**Calculated mean nearest-neighbour distance and elastic constant C11 of crystals with the antifluorite structure**

The values of mean nearest-neighbour distance and elastic constant C11 in this table are calculated, not measured. They come from MACE-MPA-0 runs in MACE 0.3.16 for 11 crystals with the antifluorite structure.

| crystal | mean nearest-neighbour distance (Å) | C11 (GPa) |
|---|---|---|
| Li2Te | 2.8213 | 47.13 |
| Mg2Pb | 2.9939 | 47.61 |
| In2Au | 2.8992 | 75.22 |
| Mg2Pt | 2.7087 | 104.94 |
| V2Ni | 2.4230 | 125.87 |
| Al2Pt | 2.5689 | 152.64 |
| Al2Au | 2.6242 | 155.45 |
| Ti2Co | 2.4911 | 212.72 |
| Ni2Si | 2.3086 | 216.88 |
| Pt2Si | 2.4777 | 250.39 |
| Rh2As | 2.4737 | 356.85 |

The mean nearest-neighbour distance is largest for Mg2Pb, with 2.9939 Å. It is smallest for Ni2Si, with 2.3086 Å. The elastic constant C11 tends to fall as the mean nearest-neighbour distance rises. Some crystals do not follow this. Ti2Co and V2Ni do not fit the tendency. The mean nearest-neighbour distance is 2.4911 Å for Ti2Co and 2.4230 Å for V2Ni. The elastic constant C11 is 212.72 GPa for Ti2Co and 125.87 GPa for V2Ni, so the elastic constant C11 of Ti2Co is higher. Ti2Co and Rh2As have nearly the same mean nearest-neighbour distance, at 2.4911 Å and 2.4737 Å. Their elastic constant C11 differs clearly, at 212.72 GPa and 356.85 GPa.